Density of states near the Fermi level, distance to the site's neighbours and change in volume per atom of point defects in crystals that contain calcium

The table lists density of states near the Fermi level, distance to the site's neighbours and change in volume per atom for 7 point defects in crystals that contain calcium, all calculated with r2SCAN in the unnamed code.

| crystal | crystal structure | defect | DOS within 0.4 eV of the Fermi level (states/eV per atom) | mean distance to neighbours (Å) | change in volume (%) |
|---|---|---|---|---|---|
| CaMgHf2P4 | P4/mmm | Au-doped, cell of 64 atoms | 0.2 | 2.5446 | −0.017 |
| CaB3C3 | R3m | Ce-doped, cell of 28 atoms | 0.3 | 2.7267 | −0.235 |
| CaNi3O4 | Pm-3n | S-doped, cell of 32 atoms | 0.3 | 2.0787 | 3.834 |
| CaIrSi3 | I4mm | In-doped, cell of 25 atoms | 0.3 | 2.7731 | 2.717 |
| CaPd5Se | P4/mmm | In-doped, cell of 28 atoms | 0.4 | 2.8520 | −0.965 |
| CaTl | CsCl type | 6.25% Hf | 0.5 | 3.1811 | −1.720 |
| SrCa5 | C2/m | Hf-doped, cell of 36 atoms | 1.2 | 3.7592 | −3.161 |

Hf-doped SrCa5 shows the highest density of states near the Fermi level here (1.2 states/eV per atom), Au-doped CaMgHf2P4 the lowest (0.2 states/eV per atom). The distance to the site's neighbours and the density of states near the Fermi level tend to rise together: a crystal whose distance to the site's neighbours is larger usually has a higher density of states near the Fermi level. Au-doped CaMgHf2P4 runs against this: its distance to the site's neighbours is larger than that of S-doped CaNi3O4 (2.5446 Å against 2.0787 Å), yet its density of states near the Fermi level, 0.2 states/eV per atom, is lower than the 0.3 states/eV per atom of S-doped CaNi3O4.